These are my WC results from GPAW for 8 elemental crystals, listing the elastic constant C12, density of states near the Fermi level and density of each.

```json
[
  {"crystal": "Ru", "structure": "fcc", "C12 (GPa)": 244.2, "DOS within 0.2 eV of the Fermi level (states/eV per atom)": 1.06, "density (g/cm³)": 12.478},
  {"crystal": "Pt", "structure": "fcc", "C12 (GPa)": 243.0, "DOS within 0.2 eV of the Fermi level (states/eV per atom)": 1.84, "density (g/cm³)": 21.313},
  {"crystal": "Rh", "structure": "fcc", "C12 (GPa)": 202.5, "DOS within 0.2 eV of the Fermi level (states/eV per atom)": 1.32, "density (g/cm³)": 12.452},
  {"crystal": "Ni", "structure": "fcc", "C12 (GPa)": 184.1, "DOS within 0.2 eV of the Fermi level (states/eV per atom)": 1.64, "density (g/cm³)": 9.310},
  {"crystal": "Ti", "structure": "fcc", "C12 (GPa)": 105.4, "DOS within 0.2 eV of the Fermi level (states/eV per atom)": 1.65, "density (g/cm³)": 4.775},
  {"crystal": "Hf", "structure": "fcc", "C12 (GPa)": 91.3, "DOS within 0.2 eV of the Fermi level (states/eV per atom)": 1.45, "density (g/cm³)": 13.632},
  {"crystal": "Ge", "structure": "diamond", "C12 (GPa)": 45.1, "DOS within 0.2 eV of the Fermi level (states/eV per atom)": 0.02, "density (g/cm³)": 5.242},
  {"crystal": "Sc", "structure": "fcc", "C12 (GPa)": 44.5, "DOS within 0.2 eV of the Fermi level (states/eV per atom)": 1.85, "density (g/cm³)": 3.167}
]
```

Crystals with a higher density mostly have a higher elastic constant C12 as well, though not in every case. I'd point to Hf and Rh as one exception. The density is 13.632 g/cm³ for Hf and 12.452 g/cm³ for Rh, while the elastic constant C12 is 91.3 GPa for Hf and 202.5 GPa for Rh, so the elastic constant C12 of Hf is lower despite its higher density. I get the highest elastic constant C12 for Ru, 244.2 GPa, and the lowest elastic constant C12 for Sc, 44.5 GPa.